For 14 hydrogen interstitials in crystals that contain oxygen, the maximum atomic spin moment, maximum shift of a host atom and defect formation energy were computed with PBEsol. The program used was the unnamed code. The table summarises the results.

```
crystal,crystal structure,defect,max. spin moment of an atom (μB),max. shift of a host atom (Å),defect formation energy (eV)
K6Si2O7,P2_1/c,"H interstitial, cell of 31 atoms",0.05,0.21,1.986
HfSiO4,I4_1/a,"H interstitial, cell of 25 atoms",0.13,0.16,3.443
LuScSi2O7,C2,"H interstitial, cell of 34 atoms",0.19,0.63,2.684
Si3CO8,C2,"H interstitial, cell of 25 atoms",0.25,0.95,1.503
HfTiO4,C2/m,"H interstitial, cell of 37 atoms",0.35,0.38,0.719
ZrHfGeSnO8,I-4,"H interstitial, cell of 25 atoms",0.48,0.18,2.706
Na3VO4,I-42m,"H interstitial, +2.4% biaxial strain in the (001) plane, cell of 33 atoms",0.51,0.45,1.185
Na2Cu2TeO6,C2/m,"H interstitial, cell of 34 atoms",0.54,0.54,-0.341
NaNiO2,C2/m,"H interstitial, cell of 37 atoms",0.76,0.30,0.111
TiVO4,P-42_1m,"H interstitial, cell of 25 atoms",0.90,0.27,-0.284
Ba2FeBiO6,Fm-3m,"H interstitial, cell of 31 atoms",2.22,0.40,-0.473
Ca2Ti2MnO8,C2/m,"H interstitial, cell of 27 atoms",2.34,0.25,0.421
Mn2O3,Ia-3,"H interstitial, cell of 41 atoms",3.44,0.11,1.439
EuO,rock salt,"H interstitial, cell of 33 atoms",6.46,0.18,0.251
```

The table suggests an inverse connection between maximum atomic spin moment and defect formation energy. Crystals with a larger maximum atomic spin moment usually show a lower defect formation energy. The trend does not hold for the H interstitial in Mn2O3 and the H interstitial in Na2Cu2TeO6. Although the maximum atomic spin moment of the H interstitial in Mn2O3 is larger (3.44 μB compared with 0.54 μB), its defect formation energy of 1.439 eV is higher than the -0.341 eV of the H interstitial in Na2Cu2TeO6.

The H interstitial in EuO and the H interstitial in Ba2FeBiO6 likewise do not follow the pattern. Of the two, the H interstitial in EuO has the larger maximum atomic spin moment (6.46 μB, compared with 2.22 μB for the H interstitial in Ba2FeBiO6). Its defect formation energy, however, is higher, with 0.251 eV for the H interstitial in EuO and -0.473 eV for the H interstitial in Ba2FeBiO6. Averaged over the 4 crystals that contain silicon, the maximum atomic spin moment comes to 0.15 μB, compared with 1.80 μB for the others.

Each defect is neutral, and its energy is taken relative to the pure elements, with which atoms are exchanged.